# Computed minimum direct gaps of crystals of three elements

Using VASP 6.6.1 at the mBJ level, we obtain the minimum direct gaps of 16 crystals of three elements, listed in the table. The structures come from a prior relaxation with PBEsol. We compute the mean atomic mass from the formula rather than from the simulations.

| crystal | structure | mean atomic mass (u) | minimum direct gap (eV) |
|---|---|---|---|
| ZrHfO4 | R-3m | 55.6 | 5.02 |
| Ca4Te3Se | Pm-3m | 77.8 | 2.15 |
| KLiSe2 | P6_3/mmc | 51.0 | 1.71 |
| AlInS3 | C2/m | 47.6 | 2.15 |
| ZrSiO4 | R-3m | 30.6 | 2.75 |
| NaAlH4 | P4_2/nmc | 9.0 | 6.65 |
| ScNiSb | half-Heusler | 75.1 | 1.22 |
| Ga3AlAs4 | P-43m | 67.0 | 1.72 |
| AlHO2 | Pmn2_1 | 15.0 | 7.86 |
| Sr4As2O | I4/mmm | 73.8 | 1.85 |
| Pb2P2S7 | C2 | 63.7 | 2.73 |
| Mg2HgTe3 | P3m1 | 105.3 | 1.22 |
| CaMgO2 | R-3m | 24.1 | 6.66 |
| Hf3SiO8 | Immm | 57.6 | 4.67 |
| TiCu4S4 | I-42m | 47.8 | 1.89 |
| CdHgS2 | P-4m2 | 94.3 | 1.56 |

The table shows a tendency for the mean atomic mass to decrease as the minimum direct gap increases. Ca4Te3Se departs from this tendency. Its minimum direct gap is larger than that of KLiSe2 (2.15 eV against 1.71 eV), but its mean atomic mass is higher (77.8 u against 51.0 u). The mean minimum direct gap is 4.80 eV among the 6 crystals that contain oxygen and 2.30 eV among the others.